Calculated volume per atom and density, crystals of two elements

We calculate volume per atom and density for 10 crystals of two elements with r2SCAN, running VASP, and list the results below. The column of mean atomic mass comes from the chemical formula alone.

| crystal | volume per atom (Å³) | mean atomic mass (u) | density (g/cm³) |
|---|---|---|---|
| AlF3 (R-3c) | 10.7 | 20.99 | 3.3 |
| LiB (NiAs type) | 10.8 | 8.88 | 1.4 |
| Al2Ni (CdI2 type) | 13.4 | 37.55 | 4.7 |
| PtRh (P4/mmm) | 14.5 | 149.00 | 17.0 |
| LiAg3 (Cu3Au type) | 16.5 | 82.64 | 8.3 |
| Si5C (P-6m2) | 16.7 | 25.41 | 2.5 |
| NbSb2 (C2/m) | 22.9 | 112.14 | 8.1 |
| InBi (P2_1/m) | 30.2 | 161.90 | 8.9 |
| Bi5Sb3 (R3m) | 34.9 | 176.27 | 8.4 |
| ScBr3 (ReO3 type) | 36.8 | 71.17 | 3.2 |

We see a general tendency for a higher mean atomic mass to go with a larger volume per atom. Not every pair follows the pattern. For PtRh and ScBr3, the mean atomic masses are 149.00 u and 71.17 u, so PtRh has the higher mean atomic mass, yet the volumes per atom are 14.5 Å³ and 36.8 Å³, and the volume per atom of PtRh is the smaller one. ScBr3 has the largest volume per atom in the table, at 36.8 Å³, and AlF3 the smallest, at 10.7 Å³.